## Crystals that contain selenium: shear modulus, longitudinal speed of sound and elastic constant C12

This section reports the shear modulus, longitudinal speed of sound and elastic constant C12 of 11 crystals that contain selenium. The values were computed at the PET-MAD-S 1.6 level using UPET.

```
crystal              shear modulus (GPa)  longitudinal speed of sound (km/s)  C12 (GPa)
SnPb2TeSe2 (I4/mmm)                13.36                                2.88      46.47
CdPb3Te2Se2 (R3m)                  16.54                                2.91      36.26
MgHg4Se5 (I-4m2)                   13.18                                3.02      28.80
Cd4HgSe5 (I-4m2)                   14.58                                3.35      29.52
NaLaTeSe (R3m)                     20.09                                3.46      21.05
ZnCdTeSe (P3m1)                    18.17                                3.57      34.82
MgAg2GeSe4 (I-4)                   13.23                                3.58      43.12
Y4P2Se3 (P-43m)                     5.97                                3.84      32.39
MgCdSe2 (P-4m2)                    17.09                                3.99      27.50
Sn4SeS7 (R3m)                      27.74                                4.30      26.60
NaNbSeS (P-6m2)                    45.70                                5.18      51.26
```

No clear trend connects the elastic constant C12 with the shear modulus here.